**Table of basal-plane lattice thermal conductivity at 300 K, elastic constant C33 and Young's modulus for crystals of space group R-3c**

Below you will find 6 crystals of space group R-3c, each with its basal-plane lattice thermal conductivity at 300 K, elastic constant C33 and Young's modulus as calculated in UPET with PET-OMat-S.

| crystal | basal-plane lattice thermal conductivity at 300 K (W/(m K)) | C33 (GPa) | Young's modulus (GPa) |
|---|---|---|---|
| AlBO3 | 35.2 | 294.13 | 311.7 |
| GaBO3 | 11.8 | 248.65 | 244.6 |
| Al2S3 | 8.0 | 172.25 | 130.3 |
| LuBO3 | 7.8 | 174.46 | 176.8 |
| LaAlO3 | 6.2 | 373.29 | 284.9 |
| Al2Se3 | 4.2 | 132.16 | 96.3 |

- As a rough guide, the crystals whose Young's modulus is higher are mostly also the ones whose elastic constant C33 is higher.
- An example that does not fit is AlBO3, whose Young's modulus of 311.7 GPa is higher than the 284.9 GPa of LaAlO3, while its elastic constant C33, at 294.13 GPa, is lower than the 373.29 GPa of LaAlO3.
- The 3 crystals that contain boron have a mean Young's modulus of 244.4 GPa, the others one of 170.5 GPa.
- AlBO3 has the highest Young's modulus in the table, at 311.7 GPa. The lowest Young's modulus belongs to Al2Se3, at 96.3 GPa.